**Computed density and mean nearest-neighbour distance for a set of crystals of space group Imm2**

The following table contains calculated values of density and mean nearest-neighbour distance for 10 crystals of space group Imm2. The calculations were carried out in CP2K 2026.2 with rev-vdW-DF2. It should be kept in mind that the mean atomic mass follows from the formula and is not a result of the calculations.

```
crystal,mean atomic mass (u),density (g/cm³),mean nearest-neighbour distance (Å)
B3AsN2,22.56,4.51,1.6677
GaIn2N3,56.90,6.48,2.0461
W3MoSe2S6,83.15,7.32,2.4395
Zn3TeSeS,72.46,5.00,2.4667
W2TeS3,98.58,8.03,2.4687
Al3SbAs2,58.76,3.81,2.5135
Cd2HgTe2S,118.78,6.02,2.7350
AlIn4Sb4As,104.82,5.14,2.7763
Hf3WTe8,145.01,8.10,2.8542
SbAsTe2Se,106.17,6.17,2.9695
```

It can be seen that mean nearest-neighbour distance and mean atomic mass mostly rise together: the crystals with a larger mean nearest-neighbour distance usually have a higher mean atomic mass. The trend does not hold everywhere. Compared with W3MoSe2S6, Al3SbAs2 has a larger mean nearest-neighbour distance (2.5135 Å against 2.4395 Å), but its mean atomic mass is lower (58.76 u against 83.15 u).